The table lists volume per atom and density for 7 crystals of space group Cmce, calculated with LDA in VASP 6.6.1. Unlike the other quantities, the mean atomic mass requires no calculation beyond the formula.

```
crystal	volume per atom (Å³)	density (g/cm³)	mean atomic mass (u)
CO2	11.9	2.04	14.7
P	17.4	2.96	31.0
SnO	16.5	6.77	67.4
Ga	18.4	6.29	69.7
As	21.0	5.92	74.9
Br	27.4	4.85	79.9
I	37.0	5.69	126.9
```

Of all entries, I has the largest volume per atom, 37.0 Å³, and CO2 the smallest volume per atom, 11.9 Å³. The table shows a tendency for the volume per atom to be larger in crystals whose mean atomic mass is higher. An exception is SnO: its mean atomic mass is higher than that of P (67.4 u against 31.0 u), but its volume per atom is smaller (16.5 Å³ against 17.4 Å³).

The densities given here are likely slightly high, since LDA usually gives slightly smaller volumes than measured.